Computed lattice parameter c and density for a set of crystals of the NiAs type

The table below lists the lattice parameter c and density of 11 crystals of the NiAs type. All values were calculated with PET-MAD-S 1.6 in UPET 0.3.1.

| crystal | c (Å) | density (g/cm³) |
|---|---|---|
| PtGe | 5.389 | 12.934 |
| PtSb | 5.541 | 12.579 |
| RhBi | 5.675 | 12.219 |
| AgAu | 5.527 | 11.999 |
| PdSb | 5.663 | 9.106 |
| BaO | 6.613 | 6.182 |
| TiSe | 6.721 | 6.104 |
| LiAg | 8.931 | 5.943 |
| TiO | 5.745 | 5.559 |
| AlSb | 6.398 | 5.281 |
| GaP | 6.048 | 4.918 |

When the crystals are compared in pairs, the one with the larger lattice parameter c usually has the lower density. Not all crystals follow the trend, as BaO and TiO show. The lattice parameter c is larger for BaO (6.613 Å versus 5.745 Å), but the density of BaO, 6.182 g/cm³, is higher than that of TiO, 5.559 g/cm³. The lattice parameter c ranges from 5.389 Å for PtGe to 8.931 Å for LiAg. If PdSb is compared with TiO, almost equal values of lattice parameter c are found, 5.663 Å and 5.745 Å. The density is clearly different, though: 9.106 g/cm³ and 5.559 g/cm³.